Calculated substitution energy and change in volume per atom of sulfur-doped crystals

The table below lists 10 sulfur-doped crystals with their substitution energy and change in volume per atom. All values were calculated with r2SCAN in the unnamed plane-wave code.

```
crystal     crystal structure                     defect  substitution energy (eV)  change in volume (%)
Cu2ZnSnSe4                I-4  S-doped, cell of 40 atoms                     -0.20                -0.790
BeTe              zinc blende  S-doped, cell of 54 atoms                     -0.89                -1.471
Ta2F                     Fmmm  S-doped, cell of 36 atoms                      2.00                 1.172
Ti2AlC               P6_3/mmc  S-doped, cell of 32 atoms                      0.13                 2.047
CdSiAs2                 I-42d  S-doped, cell of 32 atoms                      0.45                 0.030
Ti2CN                    R-3m  S-doped, cell of 28 atoms                      2.33                 4.037
MgZn2O3                  Pmm2  S-doped, cell of 48 atoms                      2.65                 2.398
Mg2GaCuSe4              I-42m  S-doped, cell of 40 atoms                     -0.32                -0.754
CdSnO3                    R-3  S-doped, cell of 40 atoms                      2.80                 2.769
SrBi2O6                 P-31m  S-doped, cell of 27 atoms                      1.98                 3.299
```

If you compare pairs of crystals, the one with the higher substitution energy mostly also has the larger change in volume per atom. Compare S-doped MgZn2O3 with S-doped SrBi2O6: S-doped MgZn2O3 has a higher substitution energy (2.65 eV versus 1.98 eV), and still its change in volume per atom of 2.398 % is smaller than the 3.299 % of S-doped SrBi2O6. The mean substitution energy is 2.48 eV for the 3 crystals that contain oxygen and 0.50 eV for all others.